Table of change in volume per atom and distance to the site's neighbours for point defects in crystals that contain ruthenium

Listed below are 11 point defects in crystals that contain ruthenium and their change in volume per atom and distance to the site's neighbours, each computed in SevenNet with SevenNet-0.

```
crystal,crystal structure,defect,change in volume (%),mean distance to neighbours (Å)
Al4NiRu,R-3m,"Co-doped, cell of 24 atoms",-1.49,2.4368
RuP2,Pnnm,"Mn-doped, cell of 24 atoms",-0.94,2.3215
Ba3ZnRu2O9,P-3m1,"Rh-doped, cell of 30 atoms",0.20,2.0476
KLaRu2O6,Amm2,"Sb-doped, cell of 30 atoms",1.61,2.0395
LaSc2RuO6,R3,"Ge-doped, cell of 40 atoms",-0.51,1.9725
Mg2Ga3Ru,R-3m,"Al-doped, cell of 24 atoms",0.08,2.8397
TaRu3,Cu3Au type,"Fe-doped, cell of 32 atoms",-0.51,2.7161
Ir5Ru3,Amm2,16.7% Cu,-0.62,2.7294
Ru4Mo,P-6m2,4.17% Co,-0.65,2.6718
LiGa2Ru,Heusler,"Zn-doped, cell of 32 atoms",0.56,2.6854
GaRu3,P6_3/mmc,"Sn-doped, cell of 24 atoms",1.86,2.7655
```

The distances to the site's neighbours range from 1.9725 Å for Ge-doped LaSc2RuO6 to 2.8397 Å for Al-doped Mg2Ga3Ru. No tendency linking the distance to the site's neighbours to the change in volume per atom could be identified from these data. Separating the 3 crystals that contain oxygen from the others gives mean distances to the site's neighbours of 2.0199 Å and 2.6458 Å, respectively. Rh-doped Ba3ZnRu2O9 and Sb-doped KLaRu2O6 have nearly the same distance to the site's neighbours (2.0476 Å and 2.0395 Å) but clearly different changes in volume per atom (0.20 % and 1.61 %).